# Computed Debye temperature, mean nearest-neighbour distance and elastic constant C33 for crystals of three elements

Listed here are 9 crystals of three elements with their Debye temperature, mean nearest-neighbour distance and elastic constant C33, calculated with PET-MAD-S 1.6 in UPET.

| crystal | elastic Debye temperature (K) | mean nearest-neighbour distance (Å) | C33 (GPa) |
|---|---|---|---|
| Be2CdN2 (P-3m1) | 596.8 | 1.914 | 345.8 |
| BeSnP2 (I-42d) | 427.2 | 2.280 | 118.7 |
| Al3In4P7 (R3m) | 357.0 | 2.439 | 141.1 |
| Al3Ga2As5 (R3m) | 354.1 | 2.456 | 136.9 |
| Al2SbAs (P3m1) | 317.2 | 2.526 | 127.4 |
| AlGa2Sb3 (I-4m2) | 251.0 | 2.663 | 74.0 |
| Sn5Te4S (I4/mmm) | 191.9 | 3.062 | 103.5 |
| HgPbSe2 (P4/mmm) | 183.6 | 2.989 | 95.0 |
| ZnCdTe2 (P3m1) | 166.3 | 2.697 | 80.5 |

Where the elastic constant C33 is higher, the Debye temperature is usually higher too. Compare Al3Ga2As5 and BeSnP2. The elastic constant C33 is 136.9 GPa for Al3Ga2As5 and 118.7 GPa for BeSnP2. The Debye temperature of Al3Ga2As5, 354.1 K, is nevertheless lower than that of BeSnP2, 427.2 K. HgPbSe2 and AlGa2Sb3 are also an exception. HgPbSe2 has the higher elastic constant C33 (95.0 GPa against 74.0 GPa), yet its Debye temperature is lower (183.6 K against 251.0 K). Of all entries, Be2CdN2 has the highest elastic constant C33 (345.8 GPa). AlGa2Sb3 has the lowest (74.0 GPa).